Calculated mean nearest-neighbour distance and surface energy for films that contain arsenic

Listed are 14 films that contain arsenic with their mean nearest-neighbour distance and surface energy, as calculated with PET-OMAD-S in UPET.

| crystal | crystal structure | film | mean nearest-neighbour distance (Å) | surface energy (J/m²) |
|---|---|---|---|---|
| AlGaAsN(11-20) | R3m | 7.1 Å | 2.01 | 0.32 |
| AlTlAsP(11-20) | P3m1 | 12.3 Å | 2.45 | 0.42 |
| CuAsS(100) | Pnma | 17.1 Å | 2.25 | 0.43 |
| AlIn2Sb2As(11-20) | P3m1 | 4.4 Å | 2.62 | 0.44 |
| Ga5AsP2N2(11-20) | R3m | 7.2 Å | 2.09 | 0.46 |
| Ga5Sb3As2(11-20) | R3m | 8.5 Å | 2.54 | 0.51 |
| AlInSbAs(11-20) | P3m1 | 6.5 Å | 2.54 | 0.53 |
| InAs(110) | zinc blende | 6.5 Å | 2.63 | 0.55 |
| GaIn3As4(010) | Cm | 6.3 Å | 2.54 | 0.56 |
| GaAlAs2(11-20) | R3m | 4.1 Å | 2.41 | 0.62 |
| GaBSbAs(11-20) | R3m | 3.8 Å | 2.16 | 0.65 |
| AlAs(11-20) | wurtzite | 18.0 Å | 2.44 | 0.72 |
| SrPd2As2(100) | P4/nmm | 9.0 Å | 2.61 | 0.75 |
| Al2GaAs2N(100) | Imm2 | 5.7 Å | 2.06 | 0.77 |

There is no evident relation between the mean nearest-neighbour distance and the surface energy among the crystals listed. InAs(110) has the largest mean nearest-neighbour distance in the table, 2.63 Å. The smallest mean nearest-neighbour distance, 2.01 Å, belongs to AlGaAsN(11-20). The mean nearest-neighbour distance of AlIn2Sb2As(11-20) (2.62 Å) is close to that of SrPd2As2(100) (2.61 Å), yet their surface energy differs clearly, 0.44 J/m² against 0.75 J/m².